Table of formation energy, volume per atom and density, crystals that contain zinc

The table holds calculated formation energy, volume per atom and density of 6 crystals that contain zinc. Method: PBEsol. Program: the unnamed code. The mean atomic mass follows directly from the formula. It was not calculated.

| crystal | formation energy (eV/atom) | mean atomic mass (u) | volume per atom (Å³) | density (g/cm³) |
|---|---|---|---|---|
| ZnSe2O5 (Pbcn) | -0.997 | 37.91 | 13.348 | 4.7 |
| Zn5Se2S3 (I-4m2) | -0.758 | 58.10 | 20.427 | 4.7 |
| Zn2CdHgS4 (P3m1) | -0.591 | 71.50 | 22.011 | 5.4 |
| Zn2CdHgSe3S (Pm) | -0.507 | 89.09 | 24.413 | 6.1 |
| Zn4Te3Se (Pm) | -0.448 | 90.41 | 26.466 | 5.7 |
| Zn3AlAg3Sn (Pm) | 0.032 | 83.18 | 17.298 | 8.0 |

Crystals with a larger volume per atom mostly have a higher mean atomic mass as well. Compare Zn5Se2S3 and Zn3AlAg3Sn. For Zn5Se2S3, the volume per atom is 20.427 Å³, for Zn3AlAg3Sn it is 17.298 Å³. So the volume per atom of Zn5Se2S3 is larger. But the mean atomic mass of Zn5Se2S3, 58.10 u, is lower than that of Zn3AlAg3Sn, 83.18 u. The volume per atom is largest for Zn4Te3Se (26.466 Å³) and smallest for ZnSe2O5 (13.348 Å³).